## A table of crystals that contain lead with their volume per atom, density of states near the Fermi level and density

The table covers 12 crystals that contain lead. Its columns give the volume per atom, density of states near the Fermi level and density, computed with PW91 in SIESTA 5.4.2. Bear in mind that the mean atomic mass is not a computed value. The formula fixes it.

<table>
<tr><th>crystal</th><th>structure</th><th>volume per atom (Å³)</th><th>DOS within 0.2 eV of the Fermi level (states/eV per atom)</th><th>density (g/cm³)</th><th>mean atomic mass (u)</th></tr>
<tr><td>Ge2PbC</td><td>P-6m2</td><td>22.29</td><td>0.130</td><td>6.789</td><td>91</td></tr>
<tr><td>Ni3PtPb4</td><td>R3m</td><td>19.86</td><td>0.574</td><td>12.540</td><td>150</td></tr>
<tr><td>Si2Sn2Pb</td><td>R3m</td><td>31.29</td><td>0.115</td><td>5.315</td><td>100</td></tr>
<tr><td>BaAl2PbO6</td><td>P4/mmm</td><td>11.76</td><td>0.704</td><td>6.984</td><td>49</td></tr>
<tr><td>Mg2Pb</td><td>antifluorite</td><td>27.69</td><td>0.091</td><td>5.113</td><td>85</td></tr>
<tr><td>SrSi2Pb2</td><td>P-3m1</td><td>29.68</td><td>0.270</td><td>6.245</td><td>112</td></tr>
<tr><td>GePb</td><td>zinc blende</td><td>34.00</td><td>0.195</td><td>6.834</td><td>140</td></tr>
<tr><td>SrSc2PbO6</td><td>P4/mmm</td><td>14.19</td><td>0.951</td><td>5.624</td><td>48</td></tr>
<tr><td>Sc3PbC</td><td>Pm-3m</td><td>18.99</td><td>0.523</td><td>6.192</td><td>71</td></tr>
<tr><td>SrAl2PbO6</td><td>P4/mmm</td><td>11.22</td><td>0.709</td><td>6.584</td><td>44</td></tr>
<tr><td>SiSn2Pb5</td><td>R3m</td><td>39.36</td><td>0.268</td><td>6.863</td><td>163</td></tr>
<tr><td>La2AgAu4Pb</td><td>R-3m</td><td>23.18</td><td>0.380</td><td>12.363</td><td>173</td></tr>
</table>

On the whole, a crystal with a higher density of states near the Fermi level has a smaller volume per atom. This is a tendency, not a law. Compare SiSn2Pb5 and Mg2Pb. SiSn2Pb5 has the higher density of states near the Fermi level, 0.268 states/eV per atom against 0.091 states/eV per atom. But its volume per atom, 39.36 Å³, is larger than the 27.69 Å³ of Mg2Pb. Another counter-example is SrSi2Pb2 compared with Ge2PbC. The higher density of states near the Fermi level belongs to SrSi2Pb2, with 0.270 states/eV per atom against 0.130 states/eV per atom. Even so, SrSi2Pb2 has a volume per atom of 29.68 Å³, which is larger than the 22.29 Å³ of Ge2PbC. Split the table in two. The 3 crystals that contain oxygen have a mean density of states near the Fermi level of 0.788 states/eV per atom. The others have a mean of 0.283 states/eV per atom.